## The minimum direct gaps of crystals that contain zinc

For 11 crystals that contain zinc, the table gives the minimum direct gaps as calculated with r2SCAN in GPAW. No calculation is needed for the mean atomic mass, which follows from the formula.

| crystal | mean atomic mass (u) | minimum direct gap (eV) |
|---|---|---|
| MgZnO2 (P4mm) | 30.42 | 3.72 |
| MgZn2CdTe4 (Cm) | 97.23 | 1.77 |
| ZnInSbTe (R3m) | 107.39 | 0.63 |
| MgZnCd2O4 (Pmmm) | 47.31 | 0.63 |
| Zn3SeS2 (Imm2) | 56.54 | 2.32 |
| MgZn4S5 (I-4) | 44.61 | 2.97 |
| ScZn2Al3O8 (Cm) | 27.48 | 3.49 |
| SrCa3Zn2P4 (Amm2) | 46.25 | 0.72 |
| Mg5ZnO6 (C2/m) | 23.57 | 4.76 |
| Ca5ZnO6 (P2/m) | 30.15 | 3.99 |
| ZnBeTeS (Cm) | 58.51 | 2.25 |

- Crystals with a larger minimum direct gap tend to have a lower mean atomic mass.
- The tendency does not hold for MgZn2CdTe4 and MgZnCd2O4: the minimum direct gap of MgZn2CdTe4 is larger (1.77 eV against 0.63 eV), but its mean atomic mass, 97.23 u, is higher than that of MgZnCd2O4, 47.31 u.
- Averaged over the 5 crystals that contain oxygen, the minimum direct gap is 3.32 eV, against 1.78 eV for the rest.